The table gives volume per atom, density, formation energy and shear modulus for 9 crystals that contain nitrogen, calculated with PET-OMAD-S in UPET.

<table>
<tr><th>crystal</th><th>structure</th><th>volume per atom (Å³)</th><th>density (g/cm³)</th><th>formation energy (eV/atom)</th><th>shear modulus (GPa)</th></tr>
<tr><td>Sc2InN3</td><td>I4/mmm</td><td>11.636</td><td>5.9</td><td>-1.304</td><td>122.32</td></tr>
<tr><td>ZrMoN2</td><td>P3m1</td><td>10.863</td><td>8.2</td><td>-1.017</td><td>154.32</td></tr>
<tr><td>Zr2Hf2CN3</td><td>Cmmm</td><td>11.793</td><td>10.4</td><td>-1.763</td><td>150.76</td></tr>
<tr><td>HfTiVN3</td><td>P-3m1</td><td>9.700</td><td>9.1</td><td>-1.655</td><td>143.45</td></tr>
<tr><td>ScAl2In2N5</td><td>I-4m2</td><td>13.079</td><td>5.1</td><td>-0.873</td><td>64.75</td></tr>
<tr><td>Ga7As3N4</td><td>R3m</td><td>15.722</td><td>5.8</td><td>-0.150</td><td>42.19</td></tr>
<tr><td>WMo2N3</td><td>Cmc2_1</td><td>9.844</td><td>11.7</td><td>-0.552</td><td>205.44</td></tr>
<tr><td>AlIn7N8</td><td>Pm</td><td>14.829</td><td>6.6</td><td>-0.168</td><td>54.96</td></tr>
<tr><td>TaVN2</td><td>P-6m2</td><td>9.589</td><td>11.3</td><td>-1.327</td><td>215.37</td></tr>
</table>

Of all entries, WMo2N3 has the highest density (11.7 g/cm³) and ScAl2In2N5 the lowest (5.1 g/cm³). As a rule, though not in every case, the crystals with a higher density also have a higher shear modulus. The tendency fails for Zr2Hf2CN3 and ZrMoN2: density 10.4 g/cm³ against 8.2 g/cm³, shear modulus 150.76 GPa against 154.32 GPa. The crystal with the higher density, Zr2Hf2CN3, has the lower shear modulus. Sc2InN3 and Ga7As3N4 have nearly the same density, 5.9 g/cm³ and 5.8 g/cm³, but clearly different shear moduli, 122.32 GPa and 42.19 GPa. The 3 crystals that contain indium have a mean density of 5.9 g/cm³, the others one of 9.4 g/cm³.